Listed here are 8 crystals of space group P2/m that contain arsenic together with their lattice parameter b, Young's modulus and formation energy, each obtained from a PET-OMat-S calculation in UPET.

| crystal | b (Å) | Young's modulus (GPa) | formation energy (eV/atom) |
|---|---|---|---|
| Cr3RuAs4 | 3.6906 | 127.0 | -0.1414 |
| CrMoAs4 | 3.0877 | 154.1 | -0.0476 |
| BaNiPdAs2 | 4.3099 | 62.9 | -0.6809 |
| RbMg4ScAs4 | 4.3712 | 76.2 | -0.6634 |
| NbMoAs4 | 3.3783 | 190.1 | -0.3626 |
| Cr3FeAs4 | 3.6267 | 110.6 | -0.1353 |
| Cr3CoAs4 | 3.6156 | 119.5 | -0.1539 |
| NaScZn4As4 | 4.1294 | 85.9 | -0.4731 |

Of the crystals in the table, CrMoAs4 has the highest formation energy, at -0.0476 eV/atom, and BaNiPdAs2 has the lowest, at -0.6809 eV/atom. On the whole, the formation energy runs against the lattice parameter b. Where the lattice parameter b is larger, the formation energy is usually lower. Not every pair follows it, however. For Cr3RuAs4 the lattice parameter b is 3.6906 Å and for NbMoAs4 it is 3.3783 Å, so Cr3RuAs4 has the larger lattice parameter b, but its formation energy of -0.1414 eV/atom is higher than the -0.3626 eV/atom found for NbMoAs4.